## Lattice parameter a, density and density of states near the Fermi level for crystals of space group P4/mmm that contain platinum

The table below gives calculated lattice parameter a, density and density of states near the Fermi level for 6 crystals of space group P4/mmm that contain platinum, obtained with SCAN as implemented in VASP.

```json
[
  {"crystal": "TiAlPt2", "a (Å)": 2.811, "density (g/cm³)": 13.50, "DOS within 0.2 eV of the Fermi level (states/eV per atom)": 0.607},
  {"crystal": "FePt", "a (Å)": 2.695, "density (g/cm³)": 15.48, "DOS within 0.2 eV of the Fermi level (states/eV per atom)": 0.578},
  {"crystal": "NiPt", "a (Å)": 2.666, "density (g/cm³)": 16.54, "DOS within 0.2 eV of the Fermi level (states/eV per atom)": 0.872},
  {"crystal": "NiPt2Ru", "a (Å)": 3.747, "density (g/cm³)": 17.15, "DOS within 0.2 eV of the Fermi level (states/eV per atom)": 1.359},
  {"crystal": "Pt2WMo", "a (Å)": 2.683, "density (g/cm³)": 18.86, "DOS within 0.2 eV of the Fermi level (states/eV per atom)": 0.694},
  {"crystal": "AuPt", "a (Å)": 2.775, "density (g/cm³)": 20.50, "DOS within 0.2 eV of the Fermi level (states/eV per atom)": 0.710}
]
```

At 3.747 Å, the lattice parameter a of NiPt2Ru is the largest in the table, whereas that of NiPt, at 2.666 Å, is the smallest. Sorting by density of states near the Fermi level does not bring the values of lattice parameter a into any recognisable order.